**Electron affinity, ionisation energy, surface energy and band gap, computed for films that contain potassium**

The table lists electron affinity, ionisation energy, surface energy and band gap for 6 films that contain potassium. All values were calculated at the r2SCAN+D3(BJ)-ATM level with the unnamed code.

```
crystal         crystal structure    film  electron affinity (eV)  ionisation energy (eV)  surface energy (J/m²)  band gap (eV)
K2NaAlF6(110)               Fm-3m  11.5 Å                   1.451                     7.9                    0.7          6.425
KCaCO3F(11-20)              P-6m2  10.3 Å                   1.293                     6.0                    0.6          4.724
KSrCO3F(11-20)              P-6m2   7.8 Å                   1.457                     5.7                    0.6          4.227
K2O(110)             antifluorite  11.2 Å                   1.091                     2.5                    0.5          1.434
KF(110)                 rock salt   3.8 Å                   0.493                     6.1                    0.5          5.626
KBrO3(11-20)                  R3m  11.8 Å                   2.261                     6.8                    0.3          4.508
```

Band gap ranges from 1.434 eV for K2O(110) to 6.425 eV for K2NaAlF6(110). Crystals with a higher ionisation energy tend to have a larger band gap. The tendency does not hold for KBrO3(11-20) compared with KCaCO3F(11-20). Although KBrO3(11-20) has the higher ionisation energy (6.8 eV, against 6.0 eV for KCaCO3F(11-20)), its band gap of 4.508 eV is smaller than the 4.724 eV of KCaCO3F(11-20).